## Point defects in crystals that contain silicon: change in volume per atom, distance to the site's neighbours and maximum gap near the Fermi level

Below you'll find change in volume per atom, distance to the site's neighbours and maximum gap near the Fermi level of 14 point defects in crystals that contain silicon, as calculated with PBEsol in VASP 6.6.1.

```
crystal    crystal structure                      defect  change in volume (%)  mean distance to neighbours (Å)  max. gap near the Fermi level (eV)
SiO2                  rutile                       25% H                   8.5                           1.8631                                2.28
HfTi2SiO8                 Pm                     12.5% F                   7.0                           2.4982                                2.73
SiGe5N8                  I-4                     6.25% S                   4.8                           2.2583                                1.25
MgSiN2                Pna2_1   S-doped, cell of 32 atoms                   4.6                           2.2363                                3.29
ZrSiO4              I4_1/amd  Bi-doped, cell of 48 atoms                   3.7                           2.0373                                2.52
SnSiO4               P-42_1m  Bi-doped, cell of 24 atoms                   3.3                           2.1647                                0.93
Zn2SiO4                I-42d  Ge-doped, cell of 28 atoms                   1.5                           1.7650                                2.46
Si2Ge3Sn                  Cm                      25% Al                   1.5                           2.4952                                0.25
SiGeSnN4                  Cm  Sb-doped, cell of 28 atoms                   0.8                           2.1016                                0.99
SiSnC2                  P3m1  In-doped, cell of 48 atoms                  -0.1                           2.1610                                0.83
Si3Ge2                  R-3m   P-doped, cell of 30 atoms                  -0.2                           2.3965                                0.40
Si3Ge                  P-4m2  As-doped, cell of 32 atoms                  -0.3                           2.4280                                0.27
SiGe                   I-4m2   P-doped, cell of 30 atoms                  -0.5                           2.3761                                0.35
Si                   diamond                     3.12% P                  -0.9                           2.3312                                0.45
```

For Si with 3.12% P the change in volume per atom is -0.9 %, the smallest in the set, whereas SiO2 with 25% H reaches 8.5 %, the largest. In general, a larger change in volume per atom comes with a larger maximum gap near the Fermi level in this table.

Compare Si2Ge3Sn with 25% Al with Si with 3.12% P: Si2Ge3Sn with 25% Al has the larger change in volume per atom, 1.5 % against -0.9 %, while its maximum gap near the Fermi level of 0.25 eV is smaller than the 0.45 eV of Si with 3.12% P. Splitting the table, the 5 crystals that contain oxygen average 4.8 % in change in volume per atom, and the others 1.1 %.